This table gives calculated values of the shear modulus and longitudinal speed of sound for 13 crystals of space group Pm-3m. The calculations used PET-OMat-S as implemented in UPET.

| crystal | shear modulus (GPa) | longitudinal speed of sound (km/s) |
|---|---|---|
| Fe3GeC | 113.21 | 6.655 |
| Sn4Te3S | 20.47 | 3.285 |
| Sc3TiN4 | 164.66 | 9.681 |
| Ca3GeAs | 20.00 | 4.722 |
| ZnFe3C | 85.95 | 6.126 |
| Co3RuSi8 | 65.36 | 7.131 |
| Sr3AsBr3 | 19.36 | 3.748 |
| Sc3SnB | 68.84 | 6.438 |
| Ca3GeP | 22.33 | 5.277 |
| Ni4N | 63.88 | 5.979 |
| Ca3GeN | 37.06 | 5.795 |
| Mn3PdN | 40.49 | 5.222 |
| GaCo3N | 84.08 | 6.038 |

As a rule, the crystals with the higher longitudinal speed of sound are also those whose shear modulus is higher. Co3RuSi8 and ZnFe3C go against this tendency. The longitudinal speed of sound of Co3RuSi8 is higher (7.131 km/s against 6.126 km/s), while its shear modulus is lower: 65.36 GPa against 85.95 GPa. Among these crystals, the longitudinal speed of sound is highest for Sc3TiN4 and lowest for Sn4Te3S, at 9.681 km/s and 3.285 km/s respectively. Along Ca3GeN 5.795 km/s, Ca3GeP 5.277 km/s, Ca3GeAs 4.722 km/s, one element changes down a single group, and each step brings a smaller value of the longitudinal speed of sound.